**Computed values of birefringence and band gap for crystals of space group R3m**

The table lists the birefringence and band gap of 11 crystals of space group R3m, calculated with PBE in VASP. Values of the mean atomic mass were not calculated but follow from the composition stated in the formula.

<table>
<tr><th>crystal</th><th>mean atomic mass (u)</th><th>birefringence, extraordinary less ordinary index</th><th>band gap (eV)</th></tr>
<tr><td>K2ZrAlBO6</td><td>27.56</td><td>-0.14</td><td>3.465</td></tr>
<tr><td>KLiTa2O6</td><td>50.39</td><td>-0.06</td><td>2.679</td></tr>
<tr><td>SrTiO3</td><td>36.70</td><td>-0.06</td><td>2.121</td></tr>
<tr><td>CsKICl</td><td>83.59</td><td>0.00</td><td>3.793</td></tr>
<tr><td>KScPBr</td><td>48.73</td><td>-0.58</td><td>2.120</td></tr>
<tr><td>LiNO3</td><td>13.79</td><td>-0.25</td><td>2.550</td></tr>
<tr><td>NaLiBrCl</td><td>36.32</td><td>-0.01</td><td>4.489</td></tr>
<tr><td>ScAlN2</td><td>24.99</td><td>-0.06</td><td>2.992</td></tr>
<tr><td>Na3LiBrCl3</td><td>32.77</td><td>0.00</td><td>4.531</td></tr>
<tr><td>MgTiO3</td><td>24.03</td><td>-0.17</td><td>2.269</td></tr>
<tr><td>CaBi2O4</td><td>74.58</td><td>-0.11</td><td>1.578</td></tr>
</table>

SrTiO3 and KScPBr differ little in band gap, 2.121 eV compared with 2.120 eV, but considerably in birefringence, -0.06 compared with -0.58. Where the band gap is larger, the birefringence is mostly higher too. Contrary to this tendency, the birefringence of K2ZrAlBO6 (-0.14) is lower than that of SrTiO3 (-0.06), even though the band gap of K2ZrAlBO6 (3.465 eV) is larger than that of SrTiO3 (2.121 eV). Another exception concerns LiNO3 and CaBi2O4. The band gap of LiNO3, 2.550 eV, is larger than that of CaBi2O4, 1.578 eV, yet the birefringence of LiNO3, -0.25, is lower than that of CaBi2O4, -0.11. The 3 crystals that contain chlorine have a mean birefringence of 0.00, the others a mean of -0.18.